Band gaps of crystals that contain caesium

The band gaps shown for these 13 crystals that contain caesium are calculated values, obtained with WC in FLEUR. All geometries had first been relaxed with LDA, a different method from the one used here. One column stands apart: the mean atomic mass follows from the composition, not from the calculations.

| crystal | band gap (eV) | mean atomic mass (u) |
|---|---|---|
| CsTlF3 (Fm-3m) | 1.7 | 78.9 |
| CsPbIBr2 (P4/mmm) | 1.0 | 125.4 |
| CsKO (half-Heusler) | 1.9 | 62.7 |
| CsPbBr2Cl (P4/mmm) | 1.2 | 107.1 |
| Cs2YAgF6 (Fm-3m) | 3.2 | 57.7 |
| CsBa2PBr2 (P-6m2) | 1.2 | 99.7 |
| CsPbBr2F (P4/mmm) | 1.5 | 103.8 |
| Cs2YAgF6 (P4/mmm) | 0.9 | 57.7 |
| Cs2TlFeF6 (Fm-3m) | 0.4 | 64.0 |
| Cs2TlNiF6 (Fm-3m) | 0.0 | 64.3 |
| CsBa2PI2 (P-6m2) | 1.1 | 115.4 |
| Cs2ZnS2 (Ibam) | 2.9 | 79.1 |
| Cs4BrCl3 (Pmmm) | 4.7 | 89.7 |

Cs2TlNiF6 has the smallest band gap in the set, 0.0 eV, while that of Cs4BrCl3 is the largest, at 4.7 eV. There is no obvious trend linking mean atomic mass to band gap among these crystals. The 3 crystals that contain thallium have a mean band gap of 0.7 eV, against 2.0 eV for the rest.